**The electron–phonon coupling constant, electron mean free path at 300 K and mean nearest-neighbour distance of crystals of three elements from calculation**

The table lists the calculated electron–phonon coupling constant, electron mean free path at 300 K and mean nearest-neighbour distance of 9 crystals of three elements, obtained with r2SCAN in the unnamed plane-wave code.

\begin{tabular}{lrrrr}
\hline
crystal & structure & electron–phonon coupling λ & electron mean free path at 300 K (nm) & mean nearest-neighbour distance (Å) \\
\hline
HfNb5N6 & P-6m2 & 0.24 & 10.59 & 2.2115 \\
Hf2CN & Pnnm & 0.56 & 5.01 & 2.2794 \\
NiPtSi2 & Pmc2\_1 & 0.27 & 10.56 & 2.3165 \\
TaCo6Mo & P-6m2 & 0.25 & 7.95 & 2.4588 \\
BaNiCu2 & R3m & 0.25 & 10.39 & 2.5575 \\
Ni3AuSn2 & P6/mmm & 0.17 & 16.98 & 2.5936 \\
ZrCuGe2 & P4/nmm & 0.44 & 6.64 & 2.6012 \\
AuRhSn2 & P-3m1 & 0.47 & 9.04 & 2.7113 \\
BaMgGa & P4/nmm & 0.44 & 4.57 & 3.1013 \\
\hline
\end{tabular}

The electron–phonon coupling constant ranges from 0.17 for Ni3AuSn2 to 0.56 for Hf2CN. A longer electron mean free path at 300 K mostly goes with a smaller electron–phonon coupling constant. One exception is NiPtSi2, whose electron mean free path at 300 K (10.56 nm) is longer than that of TaCo6Mo (7.95 nm) while its electron–phonon coupling constant (0.27) is larger than that of TaCo6Mo (0.25). For the 3 crystals that contain nickel, the mean electron–phonon coupling constant is 0.23, compared with 0.40 for the rest.